We calculated the minimum direct gap and formation energy for 11 crystals that contain zirconium with PBEsol in ABINIT. The results are given in the table. The mean atomic mass needed no calculation of the kind described above, since it followed from the formula alone.

```json
[
  {"crystal": "Zr3HfO8", "structure": "P-42m", "minimum direct gap (eV)": 4.2, "formation energy (eV/atom)": -3.5252, "mean atomic mass (u)": 48.3},
  {"crystal": "BaZr2PbO6", "structure": "Amm2", "minimum direct gap (eV)": 3.8, "formation energy (eV/atom)": -2.9417, "mean atomic mass (u)": 62.3},
  {"crystal": "ZrHfO4", "structure": "R-3m", "minimum direct gap (eV)": 3.6, "formation energy (eV/atom)": -3.5204, "mean atomic mass (u)": 55.6},
  {"crystal": "ZrHf2TiO8", "structure": "I-42m", "minimum direct gap (eV)": 3.5, "formation energy (eV/atom)": -3.4533, "mean atomic mass (u)": 52.0},
  {"crystal": "BaCaZr2O6", "structure": "Pm", "minimum direct gap (eV)": 3.4, "formation energy (eV/atom)": -3.3073, "mean atomic mass (u)": 45.6},
  {"crystal": "Li2ZrMoO6", "structure": "R3", "minimum direct gap (eV)": 3.2, "formation energy (eV/atom)": -2.4917, "mean atomic mass (u)": 29.7},
  {"crystal": "ZrGeO4", "structure": "P-42_1m", "minimum direct gap (eV)": 2.5, "formation energy (eV/atom)": -2.5095, "mean atomic mass (u)": 38.0},
  {"crystal": "ZrGeO4", "structure": "R-3m", "minimum direct gap (eV)": 2.1, "formation energy (eV/atom)": -2.2453, "mean atomic mass (u)": 38.0},
  {"crystal": "Mg2ZrTiO6", "structure": "Fm-3m", "minimum direct gap (eV)": 1.2, "formation energy (eV/atom)": -2.5772, "mean atomic mass (u)": 28.4},
  {"crystal": "ZrHf2TiS8", "structure": "I-42m", "minimum direct gap (eV)": 0.7, "formation energy (eV/atom)": -1.3319, "mean atomic mass (u)": 62.7},
  {"crystal": "ZrHf2TiSe8", "structure": "P-42m", "minimum direct gap (eV)": 0.2, "formation energy (eV/atom)": -1.0086, "mean atomic mass (u)": 94.0}
]
```

At one end of the range stood Zr3HfO8, with a minimum direct gap of 4.2 eV, the largest minimum direct gap in the table. At the other end stood ZrHf2TiSe8, with 0.2 eV. Crystals with a higher formation energy mostly had a smaller minimum direct gap, though the tendency was not strict. This did not hold for BaZr2PbO6 and ZrHf2TiO8. Although the formation energy was higher for BaZr2PbO6 (-2.9417 eV/atom) than for ZrHf2TiO8 (-3.4533 eV/atom), the minimum direct gap of BaZr2PbO6 (3.8 eV) was larger than that of ZrHf2TiO8 (3.5 eV). The comparison of Li2ZrMoO6 and Mg2ZrTiO6 gave a further exception. For Li2ZrMoO6 the formation energy came out higher, at -2.4917 eV/atom against -2.5772 eV/atom, and the minimum direct gap came out larger, at 3.2 eV against 1.2 eV. For the 4 entries that contain titanium, the mean minimum direct gap came to 1.4 eV, whereas the other entries gave 3.3 eV.